**Table of ionisation energy, band gap and electron affinity for films that contain antimony**

The table below covers 8 films that contain antimony. Its columns give the ionisation energy, band gap and electron affinity. None of these values was measured. They come from r2SCAN calculations in VASP. We did not relax the structures with the same method. That step was done with PBEsol.

```
crystal,crystal structure,film,ionisation energy (eV),band gap (eV),electron affinity (eV)
Ba2AgSb(110),Heusler,11.6 Å,2.83,0.308,2.52
SrCd2Sb2(11-20),–,"9 Å, Sb at the surface",4.11,0.987,3.12
CaMg2Sb2(0001),P-3m1,7.5 Å,4.11,1.849,2.26
Ga3SbAs2(100),I-4m2,10.3 Å,4.85,0.781,4.07
IrSbTe(100),Pca2_1,12.8 Å,4.93,0.317,4.61
HgGeSb2(11-20),R3m,4.5 Å,4.99,0.556,4.44
GaAlSb2(11-20),P3m1,8.7 Å,5.12,1.174,3.95
Al2SbAs(11-20),R3m,10.5 Å,5.21,0.722,4.49
```

IrSbTe(100) has the largest electron affinity in the table, at 4.61 eV. CaMg2Sb2(0001) has the smallest electron affinity, at 2.26 eV. Compare the electron affinity with the ionisation energy. On the whole, a larger electron affinity comes with a higher ionisation energy. IrSbTe(100) and GaAlSb2(11-20) break the pattern. IrSbTe(100) has the larger electron affinity, at 4.61 eV against 3.95 eV. Its ionisation energy, 4.93 eV, is lower than the 5.12 eV of GaAlSb2(11-20).